Point defects in crystals that contain scandium: computed distance to the site's neighbours, substitution energy and change in volume per atom

For 13 point defects in crystals that contain scandium, the distance to the site's neighbours, substitution energy and change in volume per atom given here come from PBE calculations run in Quantum ESPRESSO.

```
crystal	crystal structure	defect	mean distance to neighbours (Å)	substitution energy (eV)	change in volume (%)
ScNi2	cubic Laves	Ta-doped, cell of 24 atoms	2.8601	1.133	-0.861
Sc3AlN4	Pm-3m	S-doped, cell of 32 atoms	2.3783	2.060	3.489
Sc4InN5	C2/m	O-doped, cell of 30 atoms	2.3337	-2.758	-0.145
YSc2N3	C2/m	Cd-doped, cell of 24 atoms	2.4498	5.950	1.592
YSc4N5	R-3m	O-doped, cell of 30 atoms	2.3262	-3.198	-0.294
LiScS2	R-3m	P-doped, cell of 28 atoms	2.6208	3.033	0.139
ScN	rock salt	Ba-doped, cell of 32 atoms	2.4974	8.211	5.559
ScAlN2	C2/m	Si-doped, cell of 24 atoms	2.0668	1.897	0.525
Sc2InN3	P-3m1	S-doped, cell of 24 atoms	2.4811	1.386	4.485
ScPt3	Cu3Au type	Zr-doped, cell of 32 atoms	2.8346	-0.186	0.336
ScAg	CsCl type	Ta-doped, cell of 32 atoms	2.9308	2.276	-0.897
YScGaN3	P3m1	C-doped, −3% biaxial strain in the (0001) plane, cell of 24 atoms	2.2646	3.434	0.490
ScAlGa2O6	R3	Mg-doped, cell of 40 atoms	2.1113	0.293	-0.524
```

No clear link between distance to the site's neighbours and change in volume per atom appears among these crystals. Only neutral defects are considered. The pure elements serve as the source and sink for added or removed atoms.